# Calculated maximum shift of a host atom and gap between filled and empty levels of point defects in crystals that contain oxygen

For 13 point defects in crystals that contain oxygen I calculated the maximum shift of a host atom and gap between filled and empty levels with rev-vdW-DF2, running the calculations in VASP. The table lists the results.

| crystal | crystal structure | defect | max. shift of a host atom (Å) | gap between filled and empty levels (eV) |
|---|---|---|---|---|
| Zn3GeO4 | R3m | Zn vacancy (3-fold site), cell of 31 atoms | 1.7 | 0.6 |
| Mg3H4O5 | P-3m1 | H vacancy (site 1 of 2), cell of 47 atoms | 0.4 | 0.0 |
| SiGeO4 | P-4m2 | Si vacancy, cell of 23 atoms | 0.3 | 0.0 |
| SnPbO2 | P4/nmm | O vacancy (next to 4 Sn), +1.6% biaxial strain in the (001) plane, cell of 31 atoms | 0.0 | 0.6 |
| Sr2Pb2SO3 | Fmm2 | S vacancy, cell of 31 atoms | 0.7 | 0.0 |
| Mg2CdSnO4 | Pm | O vacancy (next to 2 Cd, 1 Mg and 1 Sn), cell of 31 atoms | 0.4 | 0.7 |
| MgSnO2 | Pm | Mg vacancy (site 2 of 3), cell of 23 atoms | 0.9 | 1.1 |
| PbO | P4/nmm | Pb vacancy, −1.5% biaxial strain in the (001) plane, cell of 31 atoms | 0.2 | 0.0 |
| MgPbO2 | P4mm | Pb vacancy (site 1 of 3), cell of 23 atoms | 0.9 | 0.0 |
| MgO | rock salt | He interstitial, cell of 33 atoms | 0.1 | 4.9 |
| CrClO | Pmmn | O vacancy, cell of 23 atoms | 0.1 | 0.5 |
| MgSn3O4 | I4mm | O vacancy, cell of 31 atoms | 0.2 | 0.5 |
| BiC2O3 | C2/m | O vacancy (5-fold site), cell of 35 atoms | 0.2 | 1.3 |

I could not find a clear link between the maximum shift of a host atom and the gap between filled and empty levels in these data. I find the largest maximum shift of a host atom for the Zn vacancy in Zn3GeO4 (1.7 Å) and the smallest maximum shift of a host atom for the O vacancy in SnPbO2 (0.0 Å).